# Crystals of space group R3m that contain antimony: calculated maximum zone-centre phonon frequency without LO shift and mean nearest-neighbour distance

I ran LDA calculations in SIESTA 5.4.2 for 15 crystals of space group R3m that contain antimony, and the table gives the maximum zone-centre phonon frequency without LO shift and mean nearest-neighbour distance that came out of them.

```
crystal     max. phonon at Γ, no LO shift (cm⁻¹)  mean nearest-neighbour distance (Å)
AlBSb2                                       561                                 2.38
Al2SbAs                                      365                                 2.50
SiPbSbAs                                     430                                 2.51
GaSbAs2                                      276                                 2.52
In5Sb2As2P                                   303                                 2.65
GaInSb2                                      217                                 2.68
SiPbBiSb                                     379                                 2.72
Mg2SbBr                                      296                                 2.72
GaInBiSb                                     197                                 2.74
ScSbTeSe2                                    254                                 2.78
GeSb2Se4                                     215                                 2.78
SbAsTe2S                                     218                                 2.83
BiSbSe3                                      199                                 2.87
GeSb2Te3Se                                   188                                 2.92
BiSb                                         119                                 3.00
```

The highest maximum zone-centre phonon frequency without LO shift in the table belongs to AlBSb2, at 561 cm⁻¹, and the lowest to BiSb, at 119 cm⁻¹. Crystals with a larger mean nearest-neighbour distance mostly have a lower maximum zone-centre phonon frequency without LO shift. SiPbBiSb and GaSbAs2 go against this: with 2.72 Å against 2.52 Å, SiPbBiSb has the larger mean nearest-neighbour distance, while its maximum zone-centre phonon frequency without LO shift (379 cm⁻¹) is higher than that of GaSbAs2 (276 cm⁻¹). The mean nearest-neighbour distance of SiPbBiSb (2.72 Å) is close to that of GaInBiSb (2.74 Å). Their maximum zone-centre phonon frequencies without LO shift, however, differ clearly, at 379 cm⁻¹ and 197 cm⁻¹.